### Table of formation energy and mean nearest-neighbour distance for crystals of space group Pmmm

I calculated the formation energy and mean nearest-neighbour distance of 8 crystals of space group Pmmm with r2SCAN+rVV10 in the unnamed code, and the table below lists the results. The column with mean atomic mass is taken from the formula, not from any calculation.

```
crystal	mean atomic mass (u)	formation energy (eV/atom)	mean nearest-neighbour distance (Å)
Ni2CuSn	74.91	-0.08	2.602
Pb6Te3SeS2	147.42	-0.57	3.070
Ni5Cu4Pd3Sn4	83.86	-0.15	2.652
Ti2CdPb	103.84	-0.03	2.945
Pb2TeSe	155.24	-0.57	3.112
ZrHfGe2O8	45.25	-2.70	1.958
ZrHfTi2O8	41.12	-3.51	1.998
Hf3NbN4	85.55	-1.80	2.220
```

In this set the mean nearest-neighbour distance is smallest for ZrHfGe2O8 (1.958 Å) and largest for Pb2TeSe (3.112 Å). I see the mean atomic mass and the mean nearest-neighbour distance rising together in most cases: a crystal with a higher mean atomic mass usually has a larger mean nearest-neighbour distance. ZrHfGe2O8 does not fit this: its mean atomic mass is higher than that of ZrHfTi2O8 (45.25 u against 41.12 u), yet its mean nearest-neighbour distance is smaller (1.958 Å against 1.998 Å).